### Table of elastic constant C33, transverse speed of sound, maximum zone-centre phonon frequency without LO shift and formation energy for crystals that contain nitrogen

Below are elastic constant C33, transverse speed of sound, maximum zone-centre phonon frequency without LO shift and formation energy of 7 crystals that contain nitrogen. We calculated them with SIESTA at the optB88-vdW level.

\begin{tabular}{lrrrr}
\hline
crystal & C33 (GPa) & transverse speed of sound (km/s) & max. phonon at Γ, no LO shift (cm⁻¹) & formation energy (eV/atom) \\
\hline
ZrHfN2 (P4/mmm) & 547.9 & 3.807 & 498.86 & -2.18 \\
YAlN2 (P3m1) & 206.5 & 3.122 & 737.17 & -1.69 \\
Y2InN3 (P-3m1) & 293.3 & 3.668 & 552.11 & -1.48 \\
YGaN2 (R-3m) & 329.9 & 2.583 & 572.29 & -1.16 \\
ZnSiN2 (R-3m) & 447.4 & 4.550 & 700.87 & -0.64 \\
B2PN (P-4m2) & 478.8 & 8.205 & 908.49 & -0.52 \\
ZnGeN2 (R-3m) & 419.9 & 4.135 & 611.04 & -0.03 \\
\hline
\end{tabular}

The transverse speed of sound tends to follow the elastic constant C33. Higher values of one mostly come with higher values of the other. ZrHfN2 breaks the pattern when set beside ZnSiN2. Its elastic constant C33 is higher (547.9 GPa against 447.4 GPa). Its transverse speed of sound, however, is lower (3.807 km/s against 4.550 km/s). Averaged over the 3 crystals that contain yttrium, the transverse speed of sound is 3.124 km/s. For the rest it is 5.174 km/s.